## Maximum zone-centre phonon frequency without LO shift and volume per atom for a set of crystals of three elements

Using PBE as implemented in VASP, the maximum zone-centre phonon frequency without LO shift and volume per atom of 13 crystals of three elements were calculated. The results are shown below. The column for mean atomic mass needs no calculation, since it follows from the chemical formula.

```
crystal      structure  max. phonon at Γ, no LO shift (cm⁻¹)  mean atomic mass (u)  volume per atom (Å³)
K2CO3         P6_3/mmc                                  1372                    23                17.246
Li3NO4            Pnma                                  1025                    12                 9.093
LiNbO3            P4mm                                   770                    30                12.865
SrSnO3            Imma                                   694                    51                13.794
GaB2As3           Imm2                                   625                    53                16.761
ZrHfB2          P4/mmm                                   542                    73                14.429
Li2MgSb         P4/mmm                                   337                    40                19.698
Al4GaSb5           R3m                                   317                    79                30.211
ZrAl2Sn           Pmm2                                   245                    66                20.222
KAgO      half-Heusler                                   225                    54                19.269
ZnSnSb2          P-4m2                                   187                   107                32.698
CsCd4As3        P4/mmm                                   175                   101                28.967
Pb5Te4Se          C2/m                                   109                   163                34.263
```

Among these crystals, K2CO3 has the highest maximum zone-centre phonon frequency without LO shift, at 1372 cm⁻¹, and Pb5Te4Se the lowest, at 109 cm⁻¹. In general, the maximum zone-centre phonon frequency without LO shift tends to be lower where the mean atomic mass is higher, though not in every case.

GaB2As3 goes against this trend. Its mean atomic mass is higher than that of Li2MgSb, 53 u against 40 u. Yet its maximum zone-centre phonon frequency without LO shift is higher, 625 cm⁻¹ against 337 cm⁻¹. For the 5 crystals in the table that contain oxygen, the mean maximum zone-centre phonon frequency without LO shift comes to 817 cm⁻¹. The remaining crystals have a mean of 317 cm⁻¹.

PBE usually gives volumes slightly larger than measured ones, and so densities that are slightly too low.